### Computed electron affinity and band gap of films with (110) faces

This data set lists the electron affinity and band gap of 7 films with (110) faces, all calculated with MS2 in GPAW 26.7.0. All crystal structures in this set come from an earlier relaxation with PBE.

| crystal | crystal structure | film | electron affinity (eV) | band gap (eV) |
|---|---|---|---|---|
| GaP(110) | zinc blende | 7.8 Å | 4.1 | 1.53 |
| AlP(110) | zinc blende | 11.7 Å | 4.4 | 1.66 |
| AlAs(110) | zinc blende | 18.2 Å | 4.3 | 1.28 |
| ZrSnSe4(110) | Imma | 8.2 Å | 5.5 | 0.59 |
| Cs2GeF6(110) | Fm-3m | 9.7 Å | 1.9 | 6.35 |
| GaAs(110) | zinc blende | 16.3 Å | 4.1 | 1.02 |
| LiGaS2(110) | I-42d | 10.0 Å | 3.4 | 3.17 |

The band gap ranges from 0.59 eV for ZrSnSe4(110) to 6.35 eV for Cs2GeF6(110). Looking at the electron affinity and the band gap side by side, one tends to fall as the other rises. AlP(110) and GaAs(110) go against this tendency. The electron affinity of AlP(110) (4.4 eV) is larger than that of GaAs(110) (4.1 eV), yet its band gap (1.66 eV) is larger than the band gap of GaAs(110) (1.02 eV).